# Table of effective hole mass, effective electron mass and volume per atom, crystals of two elements

For 7 crystals of two elements I calculated effective hole mass, effective electron mass and volume per atom with HSE06. The runs were done in the unnamed plane-wave code, and the results are in the table. Mean atomic mass comes from the formula alone, not from the calculations.

```
crystal,structure,mean atomic mass (u),hole mass (mₑ),electron mass (mₑ),volume per atom (Å³)
Au3N,ReO3 type,151,0.20,0.3,19.60
CdSe,zinc blende,96,0.26,0.1,28.99
ZnS,zinc blende,49,0.40,0.2,19.96
BeSe,NiAs type,44,0.37,0.4,14.60
Nb2O5,C2/m,38,1.86,0.7,13.90
Na3P,ReO3 type,25,1.32,0.2,41.09
Be2C,antifluorite,10,0.29,0.3,6.65
```

Effective electron mass and volume per atom run against each other here: a larger effective electron mass mostly comes with a smaller volume per atom. Compare BeSe with Be2C: effective electron mass 0.4 mₑ against 0.3 mₑ, so BeSe has the larger effective electron mass. Its volume per atom, 14.60 Å³, is still larger than the 6.65 Å³ of Be2C. Of all entries, Na3P has the largest volume per atom, at 41.09 Å³. Be2C has the smallest, at 6.65 Å³.